Calculated defect formation energy, maximum shift of a host atom and outward shift of the neighbours of point defects in crystals that contain rhodium

For 11 point defects in crystals that contain rhodium, the defect formation energy, maximum shift of a host atom and outward shift of the neighbours listed here were obtained from calculations with SevenNet-0, carried out in SevenNet.

| crystal | crystal structure | defect | defect formation energy (eV) | max. shift of a host atom (Å) | mean outward shift of neighbours (Å) |
|---|---|---|---|---|---|
| MgZnRh4O8 | F-43m | Mg-on-Rh antisite, cell of 28 atoms | -4.618 | 0.07 | 0.019 |
| Al2Rh | P4/mmm | Rh vacancy, cell of 23 atoms | -0.077 | 0.06 | -0.049 |
| RhRu | R-3m | Rh-on-Ru antisite, cell of 32 atoms | 0.117 | 0.02 | -0.001 |
| CoRh | R-3m | Co vacancy, cell of 31 atoms | 1.145 | 0.02 | 0.009 |
| Y2ZnRh | P4/mmm | Y-on-Zn antisite, cell of 32 atoms | 1.477 | 0.16 | 0.130 |
| RhRu3 | P-6m2 | Rh vacancy, cell of 35 atoms | 1.749 | 0.10 | -0.066 |
| Ga2Rh5As | Pbam | Rh-on-Ga antisite, cell of 32 atoms | 1.863 | 0.16 | 0.036 |
| Al3NiRh2 | P-3m1 | Rh vacancy, cell of 35 atoms | 1.939 | 0.11 | -0.079 |
| Rh2Bi | antifluorite | Bi vacancy, cell of 23 atoms | 2.220 | 1.06 | -0.512 |
| RhO2 | P4_2/mnm | Rh vacancy, cell of 23 atoms | 2.359 | 0.12 | 0.097 |
| SrRh2 | cubic Laves | Sr vacancy, cell of 23 atoms | 2.696 | 0.53 | -0.053 |

The defect formation energy generally increases with the maximum shift of a host atom. Where the maximum shift of a host atom is larger, the defect formation energy is for the most part higher too. Compare the Mg-on-Rh antisite in MgZnRh4O8 and the Co vacancy in CoRh: the maximum shift of a host atom is larger for the Mg-on-Rh antisite in MgZnRh4O8 (0.07 Å against 0.02 Å), whereas the defect formation energy of the Mg-on-Rh antisite in MgZnRh4O8 is lower (-4.618 eV against 1.145 eV). This does not follow the tendency. Defect energies are stated for neutral defects, with atoms exchanged with the pure elements.